Let us work through a set of 7 crystals of space group Pmmm. Their lattice parameter a, product of resistivity and mean free path and lattice parameter b were calculated with the unnamed plane-wave code at the r2SCAN level and are listed below.

```
crystal  a (Å)  resistivity × mean free path (×10⁻¹⁶ Ω m²)  b (Å)
NiCu3    2.517                                       8.297  3.513
Al3Ag    2.814                                       7.553  4.033
TiAl3    2.960                                      15.132  3.933
CoNiW2   2.648                                       9.475  3.705
CoNiMo2  2.623                                       8.573  3.717
PtRu3    2.690                                       4.563  3.829
TiCu2Mo  2.724                                       6.724  3.861
```

The largest product of resistivity and mean free path in the table belongs to TiAl3 (15.132 ×10⁻¹⁶ Ω m²). The smallest belongs to PtRu3 (4.563 ×10⁻¹⁶ Ω m²). The product of resistivity and mean free path and the lattice parameter b do not seem to follow each other here in any clear way.